Crystals of two elements, calculated densities

For 6 crystals of two elements, the densities were calculated with OLYP. The calculations were run in ABACUS, and the results are collected in the table. Unlike the other columns, the mean atomic mass follows directly from the formula.

| crystal | density (g/cm³) | mean atomic mass (u) |
|---|---|---|
| PbTe (rock salt) | 7.53 | 167 |
| CdTe (zinc blende) | 5.22 | 120 |
| InAs (zinc blende) | 5.17 | 95 |
| InP (zinc blende) | 4.50 | 73 |
| GaP (zinc blende) | 3.93 | 50 |
| BN (zinc blende) | 3.56 | 12 |

Among the listed crystals, the density is highest for PbTe, at 7.53 g/cm³, and lowest for BN, at 3.56 g/cm³. The order by mean atomic mass and the order by density are identical for all crystals in the table.